# Calculated effective electron mass and lattice parameter c for crystals of space group Pm that contain oxygen

Below are effective electron mass and lattice parameter c of 11 crystals of space group Pm that contain oxygen. We calculated them with CP2K 2026.2 at the PBEsol level.

```
crystal,electron mass (mₑ),c (Å)
Si2GeSnO8,0.294,8.9628
SiGeSn2O8,0.192,9.2571
ZrWO5,0.714,6.5316
ZrHfGeSnO8,0.351,9.4723
Hf2WMoO10,0.834,7.4103
HfMoO5,0.962,7.4207
Hf2GeSnO8,0.435,6.9983
La2LuYO6,1.122,6.6073
ZrSiGeSnO8,0.308,9.2870
Cs2AsPH4O8,0.676,8.2030
BaTiSnPbO6,0.472,8.0610
```

The lattice parameter c and the effective electron mass tend to move in opposite directions. Compare ZrHfGeSnO8 (lattice parameter c 9.4723 Å, effective electron mass 0.351 mₑ) with Si2GeSnO8 (lattice parameter c 8.9628 Å, effective electron mass 0.294 mₑ). Here the crystal with the larger lattice parameter c has the larger effective electron mass.